Below are calculated values of the density of states near the Fermi level, distance to the site's neighbours and change in volume per atom for 11 point defects in crystals that contain selenium, obtained with r2SCAN+D3(BJ) in the unnamed code.

| crystal | crystal structure | defect | DOS within 0.4 eV of the Fermi level (states/eV per atom) | mean distance to neighbours (Å) | change in volume (%) |
|---|---|---|---|---|---|
| AuSe | C2/m | P-doped, cell of 24 atoms | 0.20 | 2.3619 | −1.48 |
| Nb2PdSe2S4 | C2/m | Ga-doped, cell of 45 atoms | 0.15 | 2.4124 | 0.62 |
| TaSe2 | R3m | 25% P | 0.39 | 2.4474 | −3.65 |
| In3Se4 | R-3m | S-doped, cell of 28 atoms | 0.17 | 2.5441 | −0.71 |
| NbSe2 | P6_3/mmc | V-doped, cell of 24 atoms | 0.35 | 2.5539 | −0.19 |
| Pt5Te2Se8 | P3m1 | Cl-doped, cell of 60 atoms | 0.31 | 2.5926 | 0.44 |
| TiPt2SnSe8 | P3m1 | Ga-doped, cell of 48 atoms | 0.26 | 2.5952 | −2.48 |
| Zr2HfTe2Se2S2 | C2 | Ti-doped, cell of 27 atoms | 0.12 | 2.6174 | −1.55 |
| TiSe2 | R-3m | In-doped, cell of 36 atoms | 0.20 | 2.7158 | 1.50 |
| W2Te3Se | Pm | 25% Nb | 0.31 | 2.8329 | 0.66 |
| ZrTiSe4 | P2/m | 12.5% Bi | 0.39 | 2.9598 | 1.95 |

We see no clear connection between the distance to the site's neighbours and the density of states near the Fermi level among these crystals. A similar distance to the site's neighbours, 2.5441 Å for S-doped In3Se4 and 2.5539 Å for V-doped NbSe2, does not mean a similar density of states near the Fermi level here: the values are 0.17 states/eV per atom and 0.35 states/eV per atom.